Crystals of three elements: densities of states near the Fermi level

Using rMS-RPBEl in VASP 6.6.1, the densities of states near the Fermi level were calculated for 10 crystals of three elements, and the results are tabulated below. All structures were relaxed with r2SCAN before these calculations. Mean atomic masses are taken from the formulae, not from the calculations.

| crystal | structure | mean atomic mass (u) | DOS within 0.2 eV of the Fermi level (states/eV per atom) |
|---|---|---|---|
| AlFeCo2 | Heusler | 50.17 | 0.210 |
| NbW2Si6 | Fmmm | 69.90 | 0.267 |
| Al3AuRu2 | P4/mmm | 80.01 | 0.219 |
| Mg2PtSn | P6_3/mmc | 90.60 | 0.210 |
| Y5AuTe4 | I4/m | 115.19 | 0.347 |
| Hf2TaSi2 | P4/mbm | 118.82 | 0.366 |
| CoAuSn2 | P-3m1 | 123.33 | 0.526 |
| AuRhSn2 | P-3m1 | 134.32 | 0.422 |
| AuPdSn2 | P-3m1 | 135.20 | 0.342 |
| Pt4GeTe5 | R-3m | 149.09 | 0.453 |

Where the density of states near the Fermi level is higher, the mean atomic mass is mostly higher too. NbW2Si6 and Mg2PtSn run against this: NbW2Si6 has the higher density of states near the Fermi level (0.267 states/eV per atom against 0.210 states/eV per atom), yet its mean atomic mass is lower, 69.90 u against 90.60 u.